Calculated change in volume per atom and distance to the site's neighbours of point defects in crystals that contain germanium

This table lists 8 point defects in crystals that contain germanium with their change in volume per atom and distance to the site's neighbours. All values were calculated with GFN1-xTB in tblite 0.8.0.

| crystal | crystal structure | defect | change in volume (%) | mean distance to neighbours (Å) |
|---|---|---|---|---|
| Si4GeSn3 | P2 | Sb-doped, cell of 32 atoms | -0.251 | 2.726 |
| SiGe4 | I-4m2 | 6.25% Al | 0.984 | 2.508 |
| Ge7Sn | Pmm2 | As-doped, cell of 32 atoms | -0.889 | 2.553 |
| GeC | P3m1 | B-doped, cell of 40 atoms | 1.035 | 2.049 |
| SiGe5 | R3 | As-doped, cell of 24 atoms | 0.688 | 2.565 |
| Si3Ge5Sn2 | R3m | 25% Ga | -0.755 | 2.524 |
| Ge3Sn | P3m1 | P-doped, cell of 36 atoms | -0.388 | 2.525 |
| SiGe6 | R3m | B-doped, cell of 42 atoms | -2.103 | 2.239 |

The largest distance to the site's neighbours in the table belongs to Sb-doped Si4GeSn3, at 2.726 Å, and the smallest to B-doped GeC, at 2.049 Å. In this table, distance to the site's neighbours and change in volume per atom show no clear relation.